### Calculated density of states near the Fermi level and density for crystals that contain bismuth

The table below lists the density of states near the Fermi level and density of 10 crystals that contain bismuth. All values were calculated with PBEsol in Quantum ESPRESSO. These results do not show whether each crystal can be produced in practice, and some of the structures exist only on paper.

```
crystal           structure  DOS within 0.2 eV of the Fermi level (states/eV per atom)  density (g/cm³)
NaPtRhBi              F-43m                                                       0.89           12.423
TlBi                   R-3m                                                       0.58           11.514
Ru4BiP                 P4mm                                                       0.94           11.387
Tl2BiSb              P4/mmm                                                       0.49           10.570
CaReBiSb             I4/mmm                                                       0.71            9.710
BiSbO4                P-4m2                                                       0.30            8.572
AgBiTe2                R-3m                                                       0.18            8.438
LiBi                 P4/mmm                                                       0.32            7.745
GaIn2Bi2P             I-4m2                                                       0.09            6.597
KBiO3      cubic perovskite                                                       0.39            6.518
```

The density ranges from 6.518 g/cm³ for KBiO3 up to 12.423 g/cm³ for NaPtRhBi. There is a general tendency for the density and the density of states near the Fermi level to rise together, so a higher density usually comes with a higher density of states near the Fermi level. AgBiTe2 departs from this tendency: its density is higher than that of KBiO3 (8.438 g/cm³ against 6.518 g/cm³), yet its density of states near the Fermi level is lower (0.18 states/eV per atom against 0.39 states/eV per atom). TlBi and Ru4BiP are almost equal in density, at 11.514 g/cm³ and 11.387 g/cm³, yet they differ clearly in density of states near the Fermi level, which is 0.58 states/eV per atom for TlBi and 0.94 states/eV per atom for Ru4BiP.